### Films with (100) faces that contain nickel, with calculated maximum atomic spin moment, mean nearest-neighbour distance and surface energy

The table lists maximum atomic spin moment, mean nearest-neighbour distance and surface energy for 9 films with (100) faces that contain nickel. All values were calculated with PBE in the unnamed plane-wave code.

```
crystal        crystal structure    film  max. spin moment of an atom (μB)  mean nearest-neighbour distance (Å)  surface energy (J/m²)
Fe2CoNi(100)                Imm2   3.7 Å                               3.0                                 2.39                   2.19
FeNi3(100)                  Pmmn   8.1 Å                               2.9                                 2.46                   2.00
FeNi(100)                   C2/m   8.3 Å                               2.8                                 2.47                   1.95
Co4NiRh2(100)               Imm2   3.9 Å                               2.0                                 2.39                   2.28
FeNiB2(100)                I-4m2   7.4 Å                               1.7                                 1.93                   2.79
Sr2NiWO6(100)               I4/m  11.2 Å                               1.5                                 2.00                   0.99
NiPt(100)                   C2/m   8.7 Å                               0.9                                 2.60                   1.66
Ni3Pt(100)                  C2/m   4.2 Å                               0.8                                 2.49                   1.78
La2NiS4(100)              I4/mmm   4.7 Å                               0.3                                 2.50                   0.38
```

The highest surface energy is that of FeNiB2(100), at 2.79 J/m². The lowest surface energy is that of La2NiS4(100), at 0.38 J/m². There is a tendency here. Crystals with a higher surface energy usually have a larger maximum atomic spin moment. An example that breaks the trend is FeNiB2(100), whose surface energy of 2.79 J/m² is higher than the 2.00 J/m² of FeNi3(100), but whose maximum atomic spin moment of 1.7 μB is smaller than the 2.9 μB of FeNi3(100). The mean surface energy is 2.23 J/m² over the 4 crystals that contain iron. Over the others it is 1.42 J/m².